Scandium vacancies, calculated maximum shift of a host atom, outward shift of the neighbours and density of states near the Fermi level

The table below lists maximum shift of a host atom, outward shift of the neighbours and density of states near the Fermi level for 10 scandium vacancies, calculated with PBE in VASP 6.6.1.

| crystal | crystal structure | defect | max. shift of a host atom (Å) | mean outward shift of neighbours (Å) | DOS within 0.4 eV of the Fermi level (states/eV per atom) |
|---|---|---|---|---|---|
| ScS | rock salt | Sc vacancy, cell of 31 atoms | 0.010 | −0.009 | 0.5 |
| ScP | rock salt | Sc vacancy, cell of 31 atoms | 0.028 | 0.013 | 0.3 |
| ScSb | rock salt | Sc vacancy, cell of 31 atoms | 0.043 | −0.043 | 0.3 |
| ScNi2Si2 | I4/mmm | Sc vacancy, cell of 24 atoms | 0.052 | 0.000 | 0.7 |
| ScTaN2 | P6_3/mmc | Sc vacancy, cell of 31 atoms | 0.084 | 0.080 | 0.2 |
| Sc2In | P6_3/mmc | Sc vacancy (11-fold site), cell of 35 atoms | 0.112 | −0.092 | 1.1 |
| ScN | rock salt | Sc vacancy, cell of 31 atoms | 0.127 | 0.127 | 0.3 |
| ScCu | CsCl type | Sc vacancy, cell of 31 atoms | 0.130 | 0.121 | 0.8 |
| Sc2PBr3 | P4/mmm | Sc vacancy, cell of 23 atoms | 0.143 | 0.069 | 0.4 |
| LaScH4 | R-3m | Sc vacancy, cell of 23 atoms | 0.339 | 0.295 | 0.3 |

In most pairs of crystals, the one with the larger outward shift of the neighbours also has the larger maximum shift of a host atom. The tendency does not hold for the Sc vacancy in ScP and the Sc vacancy in Sc2In. With outward shift of the neighbours values of 0.013 Å and −0.092 Å, the maximum shift of a host atom of the Sc vacancy in ScP is smaller: 0.028 Å against 0.112 Å. Another exception: the Sc vacancy in ScN has a larger outward shift of the neighbours than the Sc vacancy in Sc2PBr3 (0.127 Å versus 0.069 Å), while its maximum shift of a host atom is smaller (0.127 Å versus 0.143 Å).